For 7 crystals of space group P4/mmm, the transverse speed of sound, Young's modulus and density come from calculations with MACE-MPA-0 in MACE. The table collects them.

| crystal | transverse speed of sound (km/s) | Young's modulus (GPa) | density (g/cm³) |
|---|---|---|---|
| Na2ClF | 2.800 | 42 | 2.2 |
| YTiSO2 | 3.281 | 131 | 4.6 |
| MgSnSe2 | 2.080 | 57 | 5.1 |
| Ba2SrPbO | 1.984 | 59 | 6.0 |
| Ba2ScTaO6 | 3.647 | 226 | 6.8 |
| CoPdSn4 | 1.851 | 75 | 8.1 |
| TiTa2VC4 | 4.602 | 530 | 10.1 |

At the top of the range in density is TiTa2VC4, with 10.1 g/cm³. At the bottom is Na2ClF, with 2.2 g/cm³. In general, a higher density goes with a higher Young's modulus. Compare Ba2SrPbO with YTiSO2. The density is 6.0 g/cm³ for Ba2SrPbO and 4.6 g/cm³ for YTiSO2. The Young's modulus is 59 GPa for Ba2SrPbO and 131 GPa for YTiSO2, so it is lower for the crystal with the higher density.

Whether every crystal in this list can be made is not shown by these calculations. Some are known only on paper.